## Point defects in crystals that contain carbon compared by maximum gap near the Fermi level and maximum atomic spin moment

I calculated the maximum gap near the Fermi level and maximum atomic spin moment for 11 point defects in crystals that contain carbon with LAK, using VASP, and put the results in the table below. The atomic positions and cells were relaxed with r2SCAN first, and the calculations here were run on those structures.

| crystal | crystal structure | defect | max. gap near the Fermi level (eV) | max. spin moment of an atom (μB) |
|---|---|---|---|---|
| Hf2Si3C5 | R3m | V-doped, cell of 30 atoms | 0.45 | 0.57 |
| Hf2CN4 | P-3m1 | Bi-doped, cell of 28 atoms | 2.31 | 0.13 |
| SiC | zinc blende | 12.5% V | 1.66 | 1.00 |
| TiSiC2 | P3m1 | Sb-doped, cell of 32 atoms | 1.19 | 0.11 |
| HfSiC2 | P3m1 | As-doped, cell of 32 atoms | 0.50 | 0.15 |
| NiCO3 | R-3c | O interstitial, cell of 41 atoms | 2.34 | 1.73 |
| CN | Pnnm | As-doped, cell of 32 atoms | 1.38 | 0.22 |
| CaCN2 | R-3m | Ga-doped, cell of 32 atoms | 3.28 | 0.24 |
| K2CO3 | C2/c | 25% B | 3.85 | 0.30 |
| MgCO3 | R-3c | Mg vacancy, cell of 39 atoms | 5.75 | 0.16 |
| CO2 | P4_12_12 | 12.5% Sb | 2.66 | 0.27 |

As far as this table goes, the maximum gap near the Fermi level doesn't follow the maximum atomic spin moment in any consistent way. Split the table by whether the crystals contain silicon: the 4 that do average 0.95 eV in maximum gap near the Fermi level, the others 3.08 eV.